Results for films with (100) faces that contain oxygen: surface energy, minimum direct gap and mean nearest-neighbour distance

The table lists surface energy, minimum direct gap and mean nearest-neighbour distance for 13 films with (100) faces that contain oxygen, all calculated with PBEsol in the unnamed plane-wave code.

| crystal | crystal structure | film | surface energy (J/m²) | minimum direct gap (eV) | mean nearest-neighbour distance (Å) |
|---|---|---|---|---|---|
| SrO2(100) | Cmcm | 10.3 Å | 0.404 | 2.5 | 1.8058 |
| ZrTiO4(100) | Pmn2_1 | 5.8 Å | 0.373 | 4.1 | 1.8380 |
| TeO2(100) | P4_12_12 | 9.7 Å | 0.466 | 2.8 | 1.8898 |
| ZrHfO4(100) | Pmmn | 3.6 Å | 0.969 | 3.7 | 1.9790 |
| ZrHf3O8(100) | Cmmm | 6.8 Å | 0.862 | 4.0 | 1.9851 |
| HfO2(100) | P2_1/c | 15.1 Å | 1.788 | 3.6 | 2.0430 |
| ZrO2(100) | P4_2/nmc | 9.0 Å | 1.515 | 3.1 | 2.0530 |
| SrHfO3(100) | Pnma | 8.7 Å | 1.361 | 3.6 | 2.0994 |
| PbO2(100) | Pbcn | 10.1 Å | 1.174 | 0.2 | 2.1214 |
| LiInO2(100) | I4_1/amd | 10.8 Å | 0.796 | 2.1 | 2.1412 |
| Pb3O4(100) | Pbam | 13.6 Å | 0.302 | 1.5 | 2.2261 |
| Bi2SeO2(100) | I4/mmm | 3.9 Å | 0.437 | 1.5 | 2.2662 |
| ThSeO(100) | P4/nmm | 8.0 Å | 1.073 | 1.7 | 2.5124 |

Where the minimum direct gap was larger, the mean nearest-neighbour distance was mostly smaller. The comparison of ZrHf3O8(100) with SrO2(100) ran the other way. With 4.0 eV against 2.5 eV, ZrHf3O8(100) had the larger minimum direct gap, yet its mean nearest-neighbour distance of 1.9851 Å was larger than the 1.8058 Å of SrO2(100). A mean minimum direct gap of 3.7 eV was found for the 4 crystals that contain zirconium, and of 2.2 eV for the others. The minimum direct gap ranged from 0.2 eV for PbO2(100) to 4.1 eV for ZrTiO4(100).